Computed product of resistivity and mean free path, Fermi velocity and Debye temperature for a set of crystals that contain niobium

Listed below are the product of resistivity and mean free path, Fermi velocity and Debye temperature of 11 crystals that contain niobium, as calculated using PBEsol and the unnamed code.

| crystal | structure | resistivity × mean free path (×10⁻¹⁶ Ω m²) | mean Fermi velocity (×10⁵ m/s) | elastic Debye temperature (K) |
|---|---|---|---|---|
| NbC | rock salt | 7.095 | 8.2 | 768.9 |
| NbVBC | R3m | 10.916 | 3.7 | 766.1 |
| NbAlCoRh | P4mm | 8.736 | 4.3 | 482.1 |
| NbMo3 | Fm-3m | 6.922 | 6.8 | 442.5 |
| NbRuGe | P-6m2 | 10.135 | 5.7 | 416.9 |
| NbAlPtRu | P4mm | 8.903 | 3.9 | 375.9 |
| TiNbCu2 | Pmmm | 6.684 | 3.9 | 360.6 |
| TaNbW2 | Heusler | 6.717 | 7.1 | 305.7 |
| Ta3Nb | P4/mmm | 4.207 | 5.2 | 265.7 |
| Nb3W | Fm-3m | 4.829 | 6.0 | 264.4 |
| NbCu2Pt | P4/mmm | 6.702 | 3.0 | 198.0 |

Of all entries, NbC shows the highest Debye temperature, 768.9 K, and NbCu2Pt the lowest, 198.0 K. For most of the crystals, a larger product of resistivity and mean free path goes together with a higher Debye temperature. One departure from the trend involves NbRuGe and NbC: NbRuGe has the larger product of resistivity and mean free path of the two (10.135 ×10⁻¹⁶ Ω m² versus 7.095 ×10⁻¹⁶ Ω m²) but the lower Debye temperature (416.9 K versus 768.9 K). Another departure concerns NbAlPtRu, whose product of resistivity and mean free path of 8.903 ×10⁻¹⁶ Ω m² exceeds the 6.922 ×10⁻¹⁶ Ω m² of NbMo3, while its Debye temperature of 375.9 K is lower than the 442.5 K obtained for NbMo3.